Crystals of space group Cm: Young's modulus, density and Debye temperature

The table lists the Young's modulus, density and Debye temperature of 16 crystals of space group Cm, calculated with MACE-MPA-0 in MACE 0.3.16.

| crystal | Young's modulus (GPa) | density (g/cm³) | elastic Debye temperature (K) |
|---|---|---|---|
| GaSn11 | 27.80 | 6.881 | 134 |
| Al4GaAsP4 | 111.32 | 2.944 | 458 |
| In2GeSnO7 | 108.37 | 5.614 | 372 |
| Li2GeSe3 | 22.60 | 3.628 | 176 |
| AlGa5N6 | 252.29 | 5.520 | 629 |
| Al3B3Bi2SbAs3 | 78.31 | 5.562 | 276 |
| Ta3W3C5 | 350.72 | 14.998 | 442 |
| MgZnSe2 | 51.94 | 4.029 | 250 |
| AlGa4Sb2As3 | 72.79 | 4.962 | 268 |
| LiZrTiBiO6 | 60.55 | 4.850 | 293 |
| Al2Ga4Sb2AsP3 | 90.88 | 4.272 | 331 |
| Al3InSe6 | 56.92 | 4.591 | 250 |
| Si6GeSn2C3 | 96.50 | 4.114 | 384 |
| Ba3SrI4O2 | 23.03 | 4.767 | 136 |
| Sc3AlGaN5 | 286.55 | 4.743 | 739 |
| NiPd6PtSi4Ge4 | 135.24 | 8.792 | 324 |

In most pairs of crystals, the one with the higher Debye temperature also has the higher Young's modulus. Si6GeSn2C3 and NiPd6PtSi4Ge4 go against this tendency: Si6GeSn2C3 has the higher Debye temperature (384 K against 324 K), yet its Young's modulus is lower (96.50 GPa against 135.24 GPa). GaSn11 shows the lowest Debye temperature, 134 K, and Sc3AlGaN5 the highest, 739 K.